# Maximum atomic spin moments for a set of crystals of space group P3m1

For 10 crystals of space group P3m1, the maximum atomic spin moments were calculated with PBEsol, using Quantum ESPRESSO 7.5, and are given in the following table. Before these calculations, the structures were relaxed with PBE. Unlike the other columns, the mean atomic mass is obtained from the formula and not from calculation.

```
crystal	max. spin moment of an atom (μB)	mean atomic mass (u)
MnFePd9Pt	4.0	105
NiCu2Ir	0.6	95
NiPd	0.9	83
CrW3N4	1.5	82
HfVC	0.2	80
Co3CuAg2	1.8	76
MnFeNi9Pt	3.3	70
NiCu	0.5	61
BaSrVSnO6	0.8	49
VMnAlC	1.5	36
```

The maximum atomic spin moment ranges from 0.2 μB for HfVC to 4.0 μB for MnFePd9Pt. Within this table, the mean atomic mass and the maximum atomic spin moment show no clear relation.

It should be kept in mind that these calculations say nothing about whether all of the crystals can be made. Several of them exist only on paper.